## Calculation record: band gap, ionisation energy and electron affinity of films with (110) faces

Calculations with HSE06 in VASP gave the band gap, ionisation energy and electron affinity of 10 films with (110) faces, which the table reports. Before these calculations, all structures had been relaxed with PBE.

| crystal | crystal structure | film | band gap (eV) | ionisation energy (eV) | electron affinity (eV) |
|---|---|---|---|---|---|
| YScN2(110) | P4/mmm | 9.5 Å | 1.1 | 3.72 | 2.581 |
| LiCdAs(110) | half-Heusler | 4.5 Å | 1.7 | 4.70 | 3.037 |
| Si(110) | diamond | 13.6 Å, H-capped | 1.6 | 5.07 | 3.491 |
| HgTe(110) | zinc blende | 4.7 Å | 1.9 | 5.53 | 3.606 |
| CsI(110) | CsCl type | 16.5 Å | 4.3 | 5.64 | 1.355 |
| MgO(110) | – | 10 Å, Mg at the surface | 3.4 | 5.74 | 2.310 |
| BP(110) | zinc blende | 6.4 Å | 1.4 | 6.26 | 4.816 |
| Pb2ClOF(110) | Cmme | 10.6 Å | 3.7 | 6.35 | 2.605 |
| GeSe2(110) | I-42d | 12.8 Å | 2.4 | 6.81 | 4.426 |
| SiO2(110) | rutile | 12.0 Å | 5.6 | 9.29 | 3.662 |

In the table, the band gap of SiO2(110) (5.6 eV) is the largest, and that of YScN2(110) (1.1 eV) the smallest. Ordering the crystals by band gap shows that the ionisation energy is generally higher where the band gap is larger.

The tendency does not hold for HgTe(110) compared with BP(110). Although the band gap of HgTe(110) is larger, at 1.9 eV against 1.4 eV, its ionisation energy of 5.53 eV is lower than the 6.26 eV of BP(110). The mean band gap is 4.2 eV among the 3 crystals that contain oxygen and 2.1 eV among the others.